For 14 crystals of space group Pmmm that contain platinum, the Fermi velocity and density of states near the Fermi level were obtained from PBE calculations in GPAW 26.7.0 and are collected in the following table.

```
crystal	mean Fermi velocity (×10⁵ m/s)	DOS within 0.2 eV of the Fermi level (states/eV per atom)
Ni3Pt	2.3	1.6
CuPt3	2.6	1.4
MnNi2Pt	2.3	1.3
CoNiPt2	3.0	1.2
MnCoPdPt	2.9	1.1
Co2NiPt	2.9	1.1
MnPdPtRu	3.3	1.1
FeNi2Pt	2.7	1.0
CoCuPt2	3.4	0.9
Fe2PdPt	4.3	0.7
Fe2NiPt	4.2	0.6
AlCuAgPt	6.9	0.4
Al2NiPt	7.5	0.4
Cu3Pt	6.9	0.4
```

A higher density of states near the Fermi level is generally accompanied by a lower Fermi velocity, although the trend is not strict. Contrary to this tendency, CoNiPt2 has a higher density of states near the Fermi level than FeNi2Pt (1.2 states/eV per atom against 1.0 states/eV per atom), while its Fermi velocity is higher (3.0 ×10⁵ m/s against 2.7 ×10⁵ m/s).